**Computed values of minimum direct gaps for crystals of space group R3m**

Listed below are 9 crystals of space group R3m with their minimum direct gaps, as computed with PBE in CP2K. The structures used here had been relaxed previously with a separate method, LDA. Values of the mean atomic mass were not calculated but follow from the composition stated in the formula.

| crystal | minimum direct gap (eV) | mean atomic mass (u) |
|---|---|---|
| ScZnAlO4 | 3.4 | 29 |
| MgZn3CdS5 | 1.8 | 49 |
| Y3GaInN5 | 1.5 | 52 |
| NaCNO | 4.9 | 16 |
| CaSnO3 | 2.7 | 41 |
| Lu3GaInN5 | 1.6 | 78 |
| ScNbCo2Sb2 | 1.2 | 83 |
| Al2Ga3As2P3 | 1.3 | 51 |
| Mg2SeS | 2.7 | 40 |

The minimum direct gap ranges from 1.2 eV for ScNbCo2Sb2 to 4.9 eV for NaCNO. A larger minimum direct gap tends to accompany a lower mean atomic mass, though not in every case. Contrary to this tendency, the mean atomic mass of Lu3GaInN5 (78 u) is higher than that of Al2Ga3As2P3 (51 u), even though the minimum direct gap of Lu3GaInN5 (1.6 eV) is larger than that of Al2Ga3As2P3 (1.3 eV). Among the crystals, the 3 that contain oxygen average 3.7 eV in minimum direct gap, against 1.7 eV for the remainder.